Calculated density of states near the Fermi level and work function for films with (001) faces

This table holds the calculated density of states near the Fermi level and work function of 12 films with (001) faces. The calculations were done in SIESTA at the PBEsol level. The atomic positions and cell shapes were relaxed with PBE first.

```
crystal        crystal structure                    film  DOS within 0.2 eV of the Fermi level (states/eV per atom)  work function (eV)
CaLaSi2(001)                   –  8 Å, La at the surface                                                      0.464               2.323
Ti2NbN3(001)              I4/mmm                  19.4 Å                                                      0.440               3.178
ZrNi(001)                   Cmcm                  10.2 Å                                                      0.870               3.342
In(001)                      bcc                  17.2 Å                                                      0.483               3.555
W(001)                       bcc                  20.7 Å                                                      0.695               3.644
Ti3Al2Cu(001)               P2/m                  13.6 Å                                                      0.999               4.220
TiSi2(001)                  Cmcm                   7.2 Å                                                      0.458               4.333
NiGe(001)                   Pnma                  11.7 Å                                                      0.484               4.341
WSi2(001)                 I4/mmm                  11.8 Å                                                      0.522               4.463
TiCu2W(001)                    –  12 Å, W at the surface                                                      0.929               4.582
Ni(001)                      fcc                   5.3 Å                                                      1.696               4.826
Pd(001)                      fcc                  17.7 Å                                                      2.232               5.149
```

Crystals with a higher density of states near the Fermi level mostly have a larger work function as well. ZrNi(001) and TiSi2(001) go against this tendency. With a density of states near the Fermi level of 0.870 states/eV per atom, ZrNi(001) is above TiSi2(001) (0.458 states/eV per atom), while the work function of ZrNi(001), 3.342 eV, is smaller than that of TiSi2(001), 4.333 eV. The density of states near the Fermi level is almost equal for CaLaSi2(001) (0.464 states/eV per atom) and TiSi2(001) (0.458 states/eV per atom). Their work function differs clearly, with 2.323 eV against 4.333 eV. Pd(001) has the largest work function of all entries (5.149 eV), while CaLaSi2(001) has the smallest (2.323 eV).